Below are the lattice parameter a and minimum direct gap for 8 crystals with the rock-salt structure. All values come from optB88-vdW calculations that I ran in SIESTA.

```
crystal  a (Å)  minimum direct gap (eV)
SrTe      6.69                     2.83
BaSe      6.64                     2.57
SrSe      6.28                     3.11
GeTe      6.11                     0.51
CaSe      5.94                     3.21
KH        5.62                     3.48
KF        5.30                     6.26
SrO       5.18                     3.42
```

Lattice parameter a and minimum direct gap broadly move in opposite directions. Most crystals with a larger lattice parameter a have a smaller minimum direct gap. I find that SrTe and GeTe break the tendency. SrTe has the larger lattice parameter a (6.69 Å to 6.11 Å), while its minimum direct gap, 2.83 eV, is larger than that of GeTe, 0.51 eV. No crystal in the table exceeds SrTe in lattice parameter a (6.69 Å), and none falls below SrO (5.18 Å).